Calculations with PBE in GPAW give the density of states near the Fermi level and lattice parameter a of the 9 crystals with the wurtzite structure collected in the table.

| crystal | DOS within 0.2 eV of the Fermi level (states/eV per atom) | a (Å) |
|---|---|---|
| HfN | 0.71 | 3.4897 |
| WN | 0.70 | 2.9146 |
| PdO | 0.64 | 2.9780 |
| CdAs | 0.54 | 3.9687 |
| VN | 0.52 | 3.0160 |
| InSi | 0.51 | 4.0476 |
| WC | 0.25 | 3.1252 |
| GePb | 0.16 | 4.5282 |
| SiPb | 0.07 | 4.4192 |

Of all the crystals listed, GePb has the largest lattice parameter a (4.5282 Å) and WN the smallest (2.9146 Å). There is a tendency for density of states near the Fermi level and lattice parameter a to run in opposite directions: a higher density of states near the Fermi level generally comes with a smaller lattice parameter a. Compare HfN with PdO. The density of states near the Fermi level of HfN is 0.71 states/eV per atom, that of PdO 0.64 states/eV per atom, and yet the lattice parameter a of HfN (3.4897 Å) is larger than that of PdO (2.9780 Å). The density of states near the Fermi level of VN (0.52 states/eV per atom) is close to that of InSi (0.51 states/eV per atom). Their lattice parameter a, however, differs clearly: 3.0160 Å against 4.0476 Å.